## The volume per atom, shear modulus, elastic constant C11 and Poisson's ratio of crystals of two elements

For 12 crystals of two elements, the table gives the volume per atom, shear modulus, elastic constant C11 and Poisson's ratio as MACE-MPA-0 calculations in MACE yield them.

```
crystal   structure  volume per atom (Å³)  shear modulus (GPa)  C11 (GPa)  Poisson's ratio
CrSi2        P6_222                11.896                  139        365             0.22
TmSc        WC type                27.320                   28         80             0.24
SiGe9           R3m                23.031                   43        140             0.26
Si11Sn         P3m1                21.647                   43        136             0.27
LaSe      rock salt                28.383                   32        162             0.29
Mg7Zr         Fm-3m                22.839                   20         52             0.29
Mg7Hf         Fm-3m                22.651                   20         54             0.30
Fe3Ge    Cu3Au type                12.202                   63        206             0.34
Zr3N4         Fd-3m                13.798                   61        231             0.34
CdO       rock salt                13.595                   42        179             0.35
PaPt3      P6_3/mmc                18.182                   61        326             0.37
AuPd         P4/mmm                16.765                   38        176             0.38
```

The elastic constant C11 and the volume per atom mostly move in opposite directions in this table. Compare LaSe with Mg7Hf: the elastic constant C11 of LaSe, 162 GPa, exceeds that of Mg7Hf, 54 GPa, yet the volume per atom of LaSe, 28.383 Å³, is larger than the 22.651 Å³ of Mg7Hf. Of all entries, LaSe shows the largest volume per atom (28.383 Å³), while CrSi2 shows the smallest (11.896 Å³).